Table of defect formation energy, maximum shift of a host atom, density of states near the Fermi level and maximum atomic spin moment for carbon interstitials

We ran PBEsol calculations in the unnamed plane-wave code on 9 carbon interstitials, and the table shows the resulting defect formation energy, maximum shift of a host atom, density of states near the Fermi level and maximum atomic spin moment.

```
crystal      crystal structure                            defect  defect formation energy (eV)  max. shift of a host atom (Å)  DOS within 0.4 eV of the Fermi level (states/eV per atom)  max. spin moment of an atom (μB)
MnPt8                   I4/mmm  C interstitial, cell of 28 atoms                         2.120                           0.09                                                        1.0                             3.620
Co2NiPt                   Pmmm  C interstitial, cell of 33 atoms                         1.289                           0.16                                                        1.1                             1.784
LiMnAs                  P4/nmm  C interstitial, cell of 25 atoms                         1.835                           0.31                                                        0.3                             3.303
CoCu2Ag                   Pmm2  C interstitial, cell of 33 atoms                         0.887                           0.38                                                        0.8                             1.572
Al6Co3NiRu2               Pmmm  C interstitial, cell of 25 atoms                         2.813                           0.38                                                        0.5                             0.152
FeP                       Pnma  C interstitial, cell of 33 atoms                         3.785                           0.42                                                        0.5                             0.564
Fe2CoNiB2                 Fmm2  C interstitial, cell of 37 atoms                         3.204                           0.43                                                        1.0                             1.750
V6O7F5                    Amm2  C interstitial, cell of 37 atoms                         3.869                           0.74                                                        0.5                             1.564
FeCu2SnSe4               I-42m  C interstitial, cell of 33 atoms                         3.151                           0.98                                                        0.4                             2.927
```

- Of all the crystals in the table, the C interstitial in V6O7F5 has the highest defect formation energy at 3.869 eV, while the C interstitial in CoCu2Ag has the lowest at 0.887 eV.
- There is a general tendency for the defect formation energy to be higher in crystals whose maximum shift of a host atom is larger, with some exceptions.
- One exception to this is the C interstitial in CoCu2Ag, which has a larger maximum shift of a host atom than the C interstitial in MnPt8 (0.38 Å against 0.09 Å), yet its defect formation energy of 0.887 eV is lower than the 2.120 eV of the C interstitial in MnPt8.
- If we separate out the 3 crystals that contain iron, their mean defect formation energy is 3.380 eV, against 2.135 eV for the remainder of the table.

The defect energies are for neutral defects, with the atoms exchanged with the pure elements.